Electron affinity, ionisation energy and mean nearest-neighbour distance of films that contain tellurium

Each row is one of 9 films that contain tellurium, with its electron affinity, ionisation energy and mean nearest-neighbour distance as calculated with PBEsol in GPAW 26.7.0.

\begin{tabular}{lrrrrr}
\hline
crystal & crystal structure & film & electron affinity (eV) & ionisation energy (eV) & mean nearest-neighbour distance (Å) \\
\hline
Sn3Te2Se(010) & C2/m & 13.1 Å & 4.086 & 4.42 & 2.8851 \\
Sn2TeSe(11-20) & R-3m & 8.6 Å & 4.032 & 4.55 & 2.8178 \\
HgTe(10-10) & wurtzite & 12.0 Å & 4.462 & 4.88 & 2.7730 \\
ZnSnTe3(11-20) & R3m & 8.4 Å & 4.529 & 4.55 & 2.7490 \\
InAuTe2(11-20) & P3m1 & 6.8 Å & 4.480 & 5.09 & 2.7364 \\
CdPbTeSe(11-20) & P3m1 & 6.9 Å & 3.458 & 5.01 & 2.7033 \\
Hg3Te2Se(11-20) & P3m1 & 6.8 Å & 4.295 & 5.03 & 2.6985 \\
Cd2TeSe(11-20) & P3m1 & 8.9 Å & 4.080 & 5.59 & 2.6329 \\
Hg2TeS(11-20) & R3m & 8.8 Å & 4.415 & 5.15 & 2.5678 \\
\hline
\end{tabular}

There's a trend here: go to a larger mean nearest-neighbour distance and the ionisation energy tends to be lower. One exception is HgTe(10-10) against ZnSnTe3(11-20): HgTe(10-10) has the larger mean nearest-neighbour distance (2.7730 Å against 2.7490 Å), yet its ionisation energy is higher, 4.88 eV against 4.55 eV. Of all the crystals here, Sn3Te2Se(010) gives the largest mean nearest-neighbour distance, 2.8851 Å, and Hg2TeS(11-20) the smallest mean nearest-neighbour distance, 2.5678 Å.